Formation energy, band gap and density of crystals of three elements

The formation energy, band gap and density of 15 crystals of three elements, calculated at the PBEsol level with VASP, are listed in the table. Mean atomic masses were obtained from the formulae rather than from the calculations.

```json
[
  {"crystal": "AlSbO4 (P3_221)", "formation energy (eV/atom)": -1.931, "band gap (eV)": 2.640, "density (g/cm³)": 3.84, "mean atomic mass (u)": 35.46},
  {"crystal": "Li2MnN2 (P-3m1)", "formation energy (eV/atom)": -0.540, "band gap (eV)": 0.249, "density (g/cm³)": 3.91, "mean atomic mass (u)": 19.37},
  {"crystal": "Rb2Co3S4 (Fmmm)", "formation energy (eV/atom)": -0.732, "band gap (eV)": 0.770, "density (g/cm³)": 4.14, "mean atomic mass (u)": 52.89},
  {"crystal": "BaICl (half-Heusler)", "formation energy (eV/atom)": -2.218, "band gap (eV)": 4.386, "density (g/cm³)": 4.20, "mean atomic mass (u)": 99.89},
  {"crystal": "SiGe2C (Cm)", "formation energy (eV/atom)": 0.456, "band gap (eV)": 0.000, "density (g/cm³)": 4.45, "mean atomic mass (u)": 46.34},
  {"crystal": "SiPbP2 (P3m1)", "formation energy (eV/atom)": 0.058, "band gap (eV)": 0.205, "density (g/cm³)": 4.73, "mean atomic mass (u)": 74.31},
  {"crystal": "MoTe3O12 (P4/mmm)", "formation energy (eV/atom)": -1.079, "band gap (eV)": 0.000, "density (g/cm³)": 5.15, "mean atomic mass (u)": 41.92},
  {"crystal": "CsNbO3 (Amm2)", "formation energy (eV/atom)": -2.482, "band gap (eV)": 3.614, "density (g/cm³)": 5.35, "mean atomic mass (u)": 54.76},
  {"crystal": "Ca2AuP (Heusler)", "formation energy (eV/atom)": -0.916, "band gap (eV)": 0.269, "density (g/cm³)": 5.84, "mean atomic mass (u)": 77.03},
  {"crystal": "Cd7HgTe8 (Cm)", "formation energy (eV/atom)": -0.343, "band gap (eV)": 0.463, "density (g/cm³)": 6.08, "mean atomic mass (u)": 125.52},
  {"crystal": "Mn3Te2Se (P-3m1)", "formation energy (eV/atom)": -0.041, "band gap (eV)": 0.000, "density (g/cm³)": 6.75, "mean atomic mass (u)": 83.16},
  {"crystal": "VZnNi (Imm2)", "formation energy (eV/atom)": -0.074, "band gap (eV)": 0.000, "density (g/cm³)": 8.06, "mean atomic mass (u)": 58.34},
  {"crystal": "Ni2RhTe4 (C2/m)", "formation energy (eV/atom)": -0.304, "band gap (eV)": 0.000, "density (g/cm³)": 8.56, "mean atomic mass (u)": 104.39},
  {"crystal": "Mn2Fe3Co3 (R-3m)", "formation energy (eV/atom)": 0.050, "band gap (eV)": 0.000, "density (g/cm³)": 8.60, "mean atomic mass (u)": 56.78},
  {"crystal": "Fe3Co2Ni7 (Pmm2)", "formation energy (eV/atom)": -0.065, "band gap (eV)": 0.000, "density (g/cm³)": 9.11, "mean atomic mass (u)": 58.02}
]
```

Averaged over the 3 crystals that contain oxygen, the band gap amounts to 2.085 eV. The average over the rest of the table is 0.528 eV. In most cases, the band gap is smaller where the formation energy is higher. This tendency is not followed by SiPbP2 and MoTe3O12. Although the formation energy of SiPbP2 is higher (0.058 eV/atom against -1.079 eV/atom), its band gap of 0.205 eV is larger than the 0.000 eV of MoTe3O12.